Results for crystals of space group Immm: formation energy and entropy at 298 K

Each row of the table is one of 8 crystals of space group Immm. The columns give the formation energy and entropy at 298 K. All entries were obtained with PBEsol in VASP 6.6.1.

| crystal | formation energy (eV/atom) | entropy at 298 K (J/(K·mol of atoms)) |
|---|---|---|
| TiTa2C3 | -0.810 | 18.10 |
| NbPd2 | -0.461 | 33.91 |
| VPd2 | -0.305 | 31.96 |
| Li9Bi2Sb | -0.597 | 29.20 |
| ZrHf2C3 | -0.997 | 18.88 |
| TaPd2 | -0.487 | 36.21 |
| Ge3SnO8 | -1.748 | 15.64 |
| Al8RuOs3 | -0.580 | 22.73 |

- Sorted by entropy at 298 K, the table starts with Ge3SnO8 at 15.64 J/(K·mol of atoms). It ends with TaPd2 at 36.21 J/(K·mol of atoms).
- The entropy at 298 K and the formation energy tend to rise together. This holds for most, though not necessarily all, entries.
- TaPd2 and VPd2 go against this tendency. TaPd2 has the higher entropy at 298 K, 36.21 J/(K·mol of atoms) against 31.96 J/(K·mol of atoms). Yet its formation energy is lower, -0.487 eV/atom against -0.305 eV/atom.
- Down the group, the entropy at 298 K rises steadily: VPd2 31.96 J/(K·mol of atoms), NbPd2 33.91 J/(K·mol of atoms), TaPd2 36.21 J/(K·mol of atoms).